**Point defects in crystals that contain gallium: maximum shift of a host atom and gap between filled and empty levels**

Here are 12 point defects in crystals that contain gallium together with their maximum shift of a host atom and gap between filled and empty levels. These values are calculated, not measured: the method is PBEsol, and the program is VASP.

| crystal | crystal structure | defect | max. shift of a host atom (Å) | gap between filled and empty levels (eV) |
|---|---|---|---|---|
| GaB3SbAs3 | Pmm2 | B vacancy (site 2 of 3), cell of 31 atoms | 0.2 | 0.00 |
| AlGa4Sb5 | R3m | Ga-on-Sb antisite (site 5 of 5), cell of 30 atoms | 0.2 | 0.00 |
| GaAlP2 | R3m | P-on-Al antisite, cell of 28 atoms | 0.1 | 0.18 |
| Al5GaSb2As4 | Cm | Sb vacancy (next to 3 Al and 1 Ga), cell of 23 atoms | 0.6 | 0.00 |
| Ga2In2AsP3 | Pmm2 | In-on-As antisite, cell of 32 atoms | 0.3 | 0.03 |
| AlGa2N3 | Cm | Al-on-Ga antisite (site 3 of 4), cell of 24 atoms | 0.0 | 2.71 |
| InGaZnO4 | R3m | O vacancy (next to 3 In and 1 Zn), cell of 27 atoms | 0.3 | 1.04 |
| ScGaN2 | P3m1 | Ga-on-Sc antisite, cell of 36 atoms | 0.1 | 2.13 |
| Li3AlGa2O6 | C2/m | Ga-on-Li antisite (site 2 of 2), cell of 36 atoms | 0.1 | 1.47 |
| AlGa2In2P5 | R3m | P-on-Ga antisite (site 1 of 2), cell of 30 atoms | 0.1 | 0.24 |
| Al4GaInAs6 | C222 | Ga interstitial, cell of 25 atoms | 2.4 | 0.00 |
| AlGa3P4 | P3m1 | Al-on-Ga antisite (site 3 of 3), cell of 32 atoms | 0.0 | 1.39 |

Here the two properties run against each other: where the maximum shift of a host atom is larger, the gap between filled and empty levels is usually smaller. Compare the In-on-As antisite in Ga2In2AsP3 and the B vacancy in GaB3SbAs3. The In-on-As antisite in Ga2In2AsP3 has the larger maximum shift of a host atom, 0.3 Å against 0.2 Å. But its gap between filled and empty levels, 0.03 eV, is larger than the 0.00 eV of the B vacancy in GaB3SbAs3. Splitting the table helps here. The 4 crystals that contain arsenic average 0.01 eV in gap between filled and empty levels, while the rest average 1.15 eV.